We calculated density of states near the Fermi level and work function for 6 films that contain tin. All values come from revPBE calculations carried out in SIESTA 5.4.2. The crystal structures used here had been relaxed beforehand with PBEsol.

| crystal | crystal structure | film | DOS within 0.2 eV of the Fermi level (states/eV per atom) | work function (eV) |
|---|---|---|---|---|
| SrSnP(100) | P4/nmm | 6.5 Å | 0.24 | 2.88 |
| Cu2AgSn(100) | Pmn2_1 | 8.9 Å | 0.29 | 4.30 |
| Ga10Sn3C2(0001) | – | 12 Å, Sn at the surface | 0.47 | 4.45 |
| VSnH(11-20) | P-6m2 | 8.1 Å | 0.74 | 3.73 |
| LaSn2(100) | Cmmm | 6.8 Å | 0.90 | 3.28 |
| Rh2Sn(010) | Pnma | 6.3 Å | 1.03 | 4.26 |

Within this set, there is no evident tendency linking work function with density of states near the Fermi level. For Cu2AgSn(100) and Rh2Sn(010), the work function is nearly equal (4.30 eV against 4.26 eV), whereas the density of states near the Fermi level differs markedly (0.29 states/eV per atom against 1.03 states/eV per atom). The largest work function in the table belongs to Ga10Sn3C2(0001) (4.45 eV), the smallest to SrSnP(100) (2.88 eV).